Table of mean nearest-neighbour distance, Fermi velocity and density for crystals with the fluorite structure

Here is what I got for 7 crystals with the fluorite structure. The table lists their mean nearest-neighbour distance, Fermi velocity and density, all calculated with AM05 in SIESTA 5.4.2.

```json
[
  {"crystal": "CoSi2", "mean nearest-neighbour distance (Å)": 2.30, "mean Fermi velocity (×10⁵ m/s)": 7.5, "density (g/cm³)": 5.087},
  {"crystal": "NiSi2", "mean nearest-neighbour distance (Å)": 2.33, "mean Fermi velocity (×10⁵ m/s)": 6.7, "density (g/cm³)": 4.876},
  {"crystal": "RuSi2", "mean nearest-neighbour distance (Å)": 2.44, "mean Fermi velocity (×10⁵ m/s)": 5.8, "density (g/cm³)": 5.848},
  {"crystal": "HfSi2", "mean nearest-neighbour distance (Å)": 2.67, "mean Fermi velocity (×10⁵ m/s)": 5.3, "density (g/cm³)": 6.626},
  {"crystal": "NiW2", "mean nearest-neighbour distance (Å)": 2.47, "mean Fermi velocity (×10⁵ m/s)": 3.9, "density (g/cm³)": 15.278},
  {"crystal": "NbAl2", "mean nearest-neighbour distance (Å)": 2.68, "mean Fermi velocity (×10⁵ m/s)": 3.8, "density (g/cm³)": 4.122},
  {"crystal": "TaAl2", "mean nearest-neighbour distance (Å)": 2.68, "mean Fermi velocity (×10⁵ m/s)": 3.8, "density (g/cm³)": 6.585}
]
```

Crystals with a larger mean nearest-neighbour distance mostly have a lower Fermi velocity, though not in every case. I'd point to HfSi2 and NiW2 as one exception. The mean nearest-neighbour distance is 2.67 Å for HfSi2 and 2.47 Å for NiW2, while the Fermi velocity is 5.3 ×10⁵ m/s for HfSi2 and 3.9 ×10⁵ m/s for NiW2, so the Fermi velocity of HfSi2 is higher despite its larger mean nearest-neighbour distance. With a mean nearest-neighbour distance of 2.67 Å for HfSi2 and 2.68 Å for TaAl2, the two are close, yet the Fermi velocity comes out at 5.3 ×10⁵ m/s and 3.8 ×10⁵ m/s.